Results for crystals of three elements: volume per atom and density

The volume per atom and density of 9 crystals of three elements were computed with MACE, using MACE-MPA-0, and are shown in the following table. The mean atomic mass in the table is not a result of the calculations. It follows directly from the formula.

| crystal | structure | volume per atom (Å³) | density (g/cm³) | mean atomic mass (u) |
|---|---|---|---|---|
| GeSnTe2 | Cm | 30.86 | 6.006 | 111.63 |
| In8CuAg3 | C222 | 22.53 | 8.020 | 108.81 |
| ZnCdSe2 | P3m1 | 26.87 | 5.186 | 83.93 |
| Hf3WO8 | P-4m2 | 11.07 | 10.592 | 70.61 |
| HfTiO4 | C2 | 13.11 | 6.130 | 48.39 |
| LiAlSe2 | R3m | 23.67 | 3.364 | 47.97 |
| Ti7CoSi8 | Pm | 14.30 | 4.490 | 38.67 |
| YSc5N6 | Pmmm | 12.11 | 4.543 | 33.14 |
| Mg2Zn3O5 | Imm2 | 12.33 | 4.374 | 32.47 |

On the whole, a higher density goes together with a higher mean atomic mass in this table. One exception is Hf3WO8. Its density is higher than that of GeSnTe2 (10.592 g/cm³ against 6.006 g/cm³), and still its mean atomic mass, at 70.61 u, is lower than that of GeSnTe2, at 111.63 u. GeSnTe2 has the heavier atoms and still the lower density. The volume per atom explains this fully: 30.86 Å³ for GeSnTe2, against 11.07 Å³ for Hf3WO8. With density given by mean atomic mass over volume per atom, the volume difference wins.